Gap between filled and empty levels and maximum shift of a host atom in a set of point defects in crystals that contain titanium

The table below lists the gap between filled and empty levels and maximum shift of a host atom of 16 point defects in crystals that contain titanium, calculated with PBE in GPAW.

```
crystal    crystal structure                                               defect  gap between filled and empty levels (eV)  max. shift of a host atom (Å)
Zr2HfTiO8              I-42m                  Ti-on-Zr antisite, cell of 24 atoms                                     3.114                          0.241
TiSiC2                  P3m1    Si-on-Ti antisite (site 2 of 2), cell of 32 atoms                                     1.080                          0.142
La2TiBiO6                 R3                     H interstitial, cell of 31 atoms                                     0.906                          0.509
TiSiO4                  Cmmm  O vacancy (next to 1 Si and 2 Ti), cell of 23 atoms                                     0.633                          0.326
ZrHfTi2O8              I-4m2            O vacancy (site 2 of 2), cell of 35 atoms                                     0.617                          0.208
TiNiSn          half-Heusler                  Sn-on-Ti antisite, cell of 24 atoms                                     0.117                          0.055
TiPtGe          half-Heusler                  Pt-on-Ti antisite, cell of 24 atoms                                     0.000                          0.045
HfTiSn2S8               C2/m  S vacancy (next to 2 Sn and 1 Ti), cell of 23 atoms                                     0.000                          0.417
Ti2Si3C5                P3m1                    Li interstitial, cell of 31 atoms                                     0.000                          1.046
TiPtSi          half-Heusler                    Li interstitial, cell of 25 atoms                                     0.000                          0.068
Ba2TiSnO6              Fm-3m                  Ti-on-Ba antisite, cell of 30 atoms                                     0.000                          0.611
K2TiF6                 P-3m1                    Ti interstitial, cell of 28 atoms                                     0.000                          0.202
Sr2ZrTiO6               I4/m                  Ti-on-Sr antisite, cell of 30 atoms                                     0.000                          0.509
HfTiS4                    Pc                    Ti interstitial, cell of 25 atoms                                     0.000                          0.425
HfTiO4                P2_1/m                     H interstitial, cell of 25 atoms                                     0.000                          0.234
Ti7NiSi8                  Cm           Ti vacancy (site 4 of 5), cell of 31 atoms                                     0.000                          0.282
```

For the crystals considered here, the gap between filled and empty levels and the maximum shift of a host atom vary largely independently of each other. Among the entries, the Li interstitial in Ti2Si3C5 has the largest maximum shift of a host atom, at 1.046 Å, and the Pt-on-Ti antisite in TiPtGe has the smallest maximum shift of a host atom, at 0.045 Å.